Each row is one of 8 crystals that contain zinc. The columns hold the shear modulus and mean nearest-neighbour distance. We calculated them in LAMMPS with Stillinger-Weber.

| crystal | structure | shear modulus (GPa) | mean nearest-neighbour distance (Å) |
|---|---|---|---|
| Zn3Cd5Se7S | R3m | 31.2 | 2.5164 |
| Zn5CdTeSeS4 | Cm | 34.4 | 2.4080 |
| Zn4Te3Se | Pmm2 | 25.7 | 2.5539 |
| ZnCd3HgS5 | Cm | 33.3 | 2.4570 |
| ZnHg2Te3 | I2_12_12_1 | 11.5 | 2.7992 |
| ZnCdHg2S4 | Amm2 | 27.2 | 2.4414 |
| ZnCd3Se4 | P-43m | 31.6 | 2.5372 |
| Zn4SeS3 | P-43m | 31.7 | 2.3736 |

The shear modulus spans a range from 11.5 GPa for ZnHg2Te3 to 34.4 GPa for Zn5CdTeSeS4. Crystals with a larger mean nearest-neighbour distance tend to have a lower shear modulus. Compare ZnCd3Se4 with ZnCdHg2S4. The mean nearest-neighbour distance is 2.5372 Å for ZnCd3Se4 and 2.4414 Å for ZnCdHg2S4. By the tendency, you would expect the opposite of what we find: the shear modulus of ZnCd3Se4 is higher, 31.6 GPa against 27.2 GPa.